The following table holds calculated density, mean nearest-neighbour distance and formation energy for 14 crystals that contain silicon. The calculations used PBE and were run in VASP 6.6.1. Unlike the other columns, the mean atomic mass is taken from the formula, not from the calculations.

```
crystal	mean atomic mass (u)	density (g/cm³)	mean nearest-neighbour distance (Å)	formation energy (eV/atom)
Si5GeC2 (Cm)	30	3.18	1.934	0.440
SiGe2PbTe5 (Cm)	113	5.70	2.720	-0.007
HfWSi4Sn2O16 (P-4m2)	40	6.08	1.724	-2.324
La2AlPtSi2 (Imm2)	93	6.76	2.709	-0.909
Ti3Ir3Si2Ge (P-62m)	94	10.42	2.510	-0.860
SiSnSe4 (P2)	77	4.25	2.388	-0.281
HfTi3Si4 (P2_1/m)	54	5.81	2.513	-0.769
BaZrSi2Ge2 (Imm2)	72	5.24	2.624	-0.309
TiRuSi2 (P4/mmm)	51	6.23	2.657	-0.444
Zn3Pt4Si3 (P2/m)	106	11.00	2.468	-0.525
CoPdRuSi6 (I4mm)	48	5.46	2.383	-0.327
Hf2SiGeTe8 (Pmmm)	123	6.46	2.797	-0.201
SrAlCdSi2 (P3m1)	57	3.87	2.730	-0.130
Ti3MoSi8 (P2/m)	39	4.56	2.618	-0.404
```

The highest formation energy in the table belongs to Si5GeC2, the lowest formation energy to HfWSi4Sn2O16. As a tendency, the formation energy is lower in those crystals whose density is higher. The tendency does not hold for Zn3Pt4Si3 and HfWSi4Sn2O16. Although Zn3Pt4Si3 has a higher density (11.00 g/cm³, compared with 6.08 g/cm³), its formation energy is higher: -0.525 eV/atom against -2.324 eV/atom. Among the crystals, 3 contain hafnium. Their formation energies average -1.098 eV/atom, those of the others -0.341 eV/atom.

These calculations leave open whether all the crystals can be made, and a number of them exist only on paper.